### Computed mean nearest-neighbour distance and Fermi velocity of elemental crystals

For 12 elemental crystals, the table gives the mean nearest-neighbour distance and Fermi velocity calculated with rev-vdW-DF2 in CP2K.

| crystal | mean nearest-neighbour distance (Å) | mean Fermi velocity (×10⁵ m/s) |
|---|---|---|
| K (bcc) | 4.572 | 8.33 |
| Sr (hcp) | 4.259 | 3.11 |
| Y (fcc) | 3.550 | 3.59 |
| Hf (bcc) | 3.055 | 3.97 |
| Pb (diamond) | 3.034 | 7.79 |
| Nb (fcc) | 2.973 | 5.15 |
| Au (fcc) | 2.917 | 13.17 |
| Ag (fcc) | 2.913 | 14.09 |
| Ta (hcp) | 2.886 | 5.07 |
| Al (fcc) | 2.862 | 15.24 |
| Ti (bcc) | 2.798 | 3.08 |
| Mn (fcc) | 2.473 | 4.12 |

With 15.24 ×10⁵ m/s, Al has the highest Fermi velocity listed, while Ti has the lowest at 3.08 ×10⁵ m/s. In these data, Fermi velocity and mean nearest-neighbour distance do not appear to be related in any clear way. Fermi velocity averages 9.23 ×10⁵ m/s among the 6 crystals that have the fcc structure and 5.22 ×10⁵ m/s among the others. For Sr, Fermi velocity is 3.11 ×10⁵ m/s and mean nearest-neighbour distance is 4.259 Å. For Ti, Fermi velocity is nearly the same at 3.08 ×10⁵ m/s, while mean nearest-neighbour distance is clearly different at 2.798 Å.